### Distance to the site's neighbours and change in volume per atom of point defects in crystals that contain indium

This table lists distance to the site's neighbours and change in volume per atom for 13 point defects in crystals that contain indium, all calculated with PET-OMat-S in UPET.

```
crystal      crystal structure                                                                defect  mean distance to neighbours (Å)  change in volume (%)
GaInO3                     R-3                                                                25% Pb                           2.3084                   6.5
Sc2InN3                  P-3m1                                                               16.7% O                           2.4070                   1.5
Ba2In2O5                  Ima2                                            Cd-doped, cell of 36 atoms                           2.3415                   1.1
AlGaIn2O6                P-6m2                                            Cd-doped, cell of 30 atoms                           2.3184                   0.8
YScInN3                  P-3m1                                             C-doped, cell of 36 atoms                           2.3182                   0.7
InPbTe2                   R-3m                                                              7.14% Cl                           3.2672                   0.6
InAlN2                    P3m1                                            Co-doped, cell of 36 atoms                           2.0543                   0.5
AlIn2As3                  P3m1                                            Se-doped, cell of 48 atoms                           2.7646                   0.4
Al2Ga2InAs5                R3m                                             S-doped, cell of 30 atoms                           2.5864                   0.1
ZnIn2Se4                   I-4                      10% Cd, +0.75% biaxial strain in the (001) plane                           2.6717                   0.0
In2SbP                    P3m1  Ge-doped, +0.5% biaxial strain in the (0001) plane, cell of 36 atoms                           2.6272                  -0.3
GaIn4Sb3As2                R3m                                            Hg-doped, cell of 30 atoms                           2.7575                  -0.3
AlGa2InO6                   Cm                                            Si-doped, cell of 30 atoms                           1.6667                  -1.1
```

The largest change in volume per atom in the table belongs to GaInO3 with 25% Pb, at 6.5 %, and the smallest to Si-doped AlGa2InO6, at -1.1 %. As far as this table goes, distance to the site's neighbours and change in volume per atom look unrelated. GaInO3 with 25% Pb and Cd-doped AlGaIn2O6 have nearly the same distance to the site's neighbours, 2.3084 Å and 2.3184 Å, but their change in volume per atom differs clearly: 6.5 % against 0.8 %.